**Minimum direct gaps across crystals of space group Cm**

The rows hold 11 crystals of space group Cm. Their minimum direct gaps are calculated values, obtained with r2SCAN+D4 in the unnamed code. PBE+D3(BJ) was used for the relaxation that preceded these calculations. The mean atomic mass was not computed. It is read off the chemical formula.

| crystal | mean atomic mass (u) | minimum direct gap (eV) |
|---|---|---|
| Al6Se5S | 49.1 | 1.88 |
| Al8Se7S | 50.0 | 1.58 |
| Ga6Se5S | 70.4 | 1.41 |
| Ga8Se7S | 71.4 | 1.34 |
| In6Se5S | 93.0 | 0.79 |
| In8Se7S | 94.0 | 0.75 |
| GaSb3Te2Se4 | 100.6 | 0.51 |
| In2TeSe | 109.1 | 0.90 |
| In2Bi2As3Br3 | 111.2 | 0.61 |
| Bi4Sb2Te9 | 148.5 | 0.35 |
| Bi5SbTe8Se | 151.1 | 0.35 |

Sort the rows by minimum direct gap, and the mean atomic mass mostly falls. Compare In2TeSe with In8Se7S. The minimum direct gap is 0.90 eV for In2TeSe and 0.75 eV for In8Se7S. The mean atomic mass is 109.1 u and 94.0 u. So In2TeSe has the larger minimum direct gap and yet the higher mean atomic mass. The 3 crystals that contain antimony have a mean minimum direct gap of 0.40 eV. The others average 1.16 eV.